Table of distance to the site's neighbours, change in volume per atom and substitution energy for point defects in crystals that contain boron

We calculated the distance to the site's neighbours, change in volume per atom and substitution energy of 7 point defects in crystals that contain boron with HSE06 in the unnamed code, and the table summarizes the results.

```json
[
  {"crystal": "YB4", "crystal structure": "P4/mbm", "defect": "Al-doped, cell of 40 atoms", "mean distance to neighbours (Å)": 1.95, "change in volume (%)": 4.23, "substitution energy (eV)": 5.3},
  {"crystal": "B", "crystal structure": "R-3m", "defect": "Li-doped, cell of 48 atoms", "mean distance to neighbours (Å)": 2.04, "change in volume (%)": 0.36, "substitution energy (eV)": 4.2},
  {"crystal": "YB6", "crystal structure": "Pm-3m", "defect": "Al-doped, cell of 28 atoms", "mean distance to neighbours (Å)": 2.01, "change in volume (%)": 6.81, "substitution energy (eV)": 3.7},
  {"crystal": "HfB2", "crystal structure": "P6/mmm", "defect": "W-doped, cell of 24 atoms", "mean distance to neighbours (Å)": 2.48, "change in volume (%)": -1.88, "substitution energy (eV)": 2.9},
  {"crystal": "W2B", "crystal structure": "I4/mcm", "defect": "Al-doped, cell of 24 atoms", "mean distance to neighbours (Å)": 2.45, "change in volume (%)": 2.90, "substitution energy (eV)": 2.2},
  {"crystal": "ZrB2", "crystal structure": "P6/mmm", "defect": "Nb-doped, cell of 24 atoms", "mean distance to neighbours (Å)": 2.51, "change in volume (%)": -1.45, "substitution energy (eV)": 0.9},
  {"crystal": "VB2", "crystal structure": "P6/mmm", "defect": "Ta-doped, cell of 24 atoms", "mean distance to neighbours (Å)": 2.33, "change in volume (%)": 2.82, "substitution energy (eV)": 0.6}
]
```

Crystals with a larger change in volume per atom mostly have a smaller distance to the site's neighbours, though this is a tendency and not a strict rule. The trend does not hold for Al-doped W2B and Li-doped B. The change in volume per atom is 2.90 % for Al-doped W2B and 0.36 % for Li-doped B, while the distance to the site's neighbours is 2.45 Å and 2.04 Å respectively, so the distance to the site's neighbours of Al-doped W2B is larger. The distance to the site's neighbours is largest for Nb-doped ZrB2 (2.51 Å) and smallest for Al-doped YB4 (1.95 Å). The defect energies given here are for neutral defects, with atoms exchanged with the pure elements.